Maximum gap near the Fermi level and maximum atomic spin moment of point defects in crystals that contain silicon

Using DD-RSH-CAM as implemented in VASP, we computed the maximum gap near the Fermi level and maximum atomic spin moment of 6 point defects in crystals that contain silicon, and the table shows them side by side. The atomic positions and cell shapes were taken from r2SCAN relaxations done beforehand.

```
crystal   crystal structure                      defect  max. gap near the Fermi level (eV)  max. spin moment of an atom (μB)
SiC                  P6_3mc                     3.12% O                                1.09                             0.000
In2Si2O7              Fd-3m  Cd-doped, cell of 44 atoms                                3.72                             0.157
Sc2Si2O7               C2/m                    16.7% Pb                                4.16                             0.347
ZnSiO3                  R-3   B-doped, cell of 40 atoms                                4.87                             0.284
SiO2                 rutile                     6.25% H                                5.45                             0.216
Mg2SiO4              Cmc2_1  Ga-doped, cell of 42 atoms                                5.78                             0.417
```

Where the maximum atomic spin moment is larger, the maximum gap near the Fermi level is usually larger too. Sc2Si2O7 with 16.7% Pb and SiO2 with 6.25% H do not fit the pattern. The maximum atomic spin moment of Sc2Si2O7 with 16.7% Pb, 0.347 μB, is larger than that of SiO2 with 6.25% H, 0.216 μB, but its maximum gap near the Fermi level is smaller: 4.16 eV versus 5.45 eV. SiC with 3.12% O has the smallest maximum atomic spin moment in the set, 0.000 μB, while that of Ga-doped Mg2SiO4 is the largest, at 0.417 μB.